Table entries give the work function and mean nearest-neighbour distance for 12 films with (100) faces that contain tin. These values come from PBE calculations carried out in GPAW.

```
crystal         crystal structure                     film  work function (eV)  mean nearest-neighbour distance (Å)
MnGeSn(100)                P4/nmm                    8.6 Å               4.355                                2.537
Cu3Sn(100)                   Pmmn                    6.5 Å               4.565                                2.650
Ga2SiSn(100)                    –  11 Å, Si at the surface               4.352                                2.722
SiSn(100)                   I-4m2                   16.1 Å               4.136                                2.752
Ga2GeSn(100)                    –  11 Å, Ge at the surface               4.194                                2.772
Al6Cd2Sn(100)                   –   9 Å, Sn at the surface               3.859                                2.808
InSiSn2(100)                    –  11 Å, In at the surface               3.881                                2.842
AlSiSn2(100)                    –  11 Å, Al at the surface               4.184                                2.851
Y2AlGe2Sn(100)                  –   10 Å, Y at the surface               3.113                                2.862
GaSn(100)                       –  11 Å, Sn at the surface               4.034                                2.895
SnSb(100)                  P4/mmm                    9.3 Å               4.066                                2.997
Sn(100)                         –  12 Å, Sn at the surface               3.957                                3.026
```

The work function ranges from 3.113 eV for Y2AlGe2Sn(100) to 4.565 eV for Cu3Sn(100). The table shows a tendency for the work function to decrease as the mean nearest-neighbour distance increases.

SnSb(100) and Al6Cd2Sn(100) run against this tendency. SnSb(100) has the larger mean nearest-neighbour distance (2.997 Å against 2.808 Å), yet its work function is larger (4.066 eV against 3.859 eV). AlSiSn2(100) and Y2AlGe2Sn(100) have nearly the same mean nearest-neighbour distance, at 2.851 Å and 2.862 Å. Their work functions, however, differ clearly: 4.184 eV and 3.113 eV. A mean work function of 3.719 eV is found for the 3 crystals that contain aluminium. The rest of the table gives a mean of 4.171 eV.